## Shear modulus, maximum zone-centre phonon frequency without LO shift and bulk modulus across crystals of space group Pm

Using UPET 0.3.1 with PET-MAD-S 1.6, we calculated the shear modulus, maximum zone-centre phonon frequency without LO shift and bulk modulus of 19 crystals of space group Pm. The table summarises these values.

```
crystal      shear modulus (GPa)  max. phonon at Γ, no LO shift (cm⁻¹)  bulk modulus (GPa)
Mg2ZnCdSe4                    19                                   296                50.5
CuAg5Sn2                      21                                   162                83.1
ZrV3Si4                      104                                   486               164.4
In2BSb2As                     27                                   517                56.7
Hf2Ti3Mo3N8                  118                                   667               270.5
Zr3TaSi2Ge2                   80                                   351               137.2
Al2In2BiAs3                   27                                   349                54.6
ScAl2InN4                     76                                   725               169.0
GaAl3N4                      122                                   742               193.9
Bi2Sb2Te5Se                   13                                   172                22.4
Cu2Ag3PdSn2                   23                                   180                92.7
TaNb3Si3Ge                    69                                   427               166.4
Al2Ga4SbN5                    76                                   750               133.1
Al2InSbAs4                    16                                   372                49.6
Ba4ClF7                       10                                   340                34.0
Zn8Te3Se3S2                   28                                   296                57.6
TiPt3Si3Ge                    57                                   380               145.9
Ta8CN7                        69                                   722               229.2
ZrVSiGe                       78                                   397               138.7
```

Crystals with a higher shear modulus mostly have a higher maximum zone-centre phonon frequency without LO shift as well, although this is a tendency rather than a strict rule. An exception appears with Zr3TaSi2Ge2 and In2BSb2As. The maximum zone-centre phonon frequency without LO shift of Zr3TaSi2Ge2 is lower (351 cm⁻¹, against 517 cm⁻¹ for In2BSb2As), even though Zr3TaSi2Ge2 has the higher shear modulus (80 GPa, against 27 GPa). Al2Ga4SbN5 has the highest maximum zone-centre phonon frequency without LO shift of the table, 750 cm⁻¹. At the other end is CuAg5Sn2, with 162 cm⁻¹.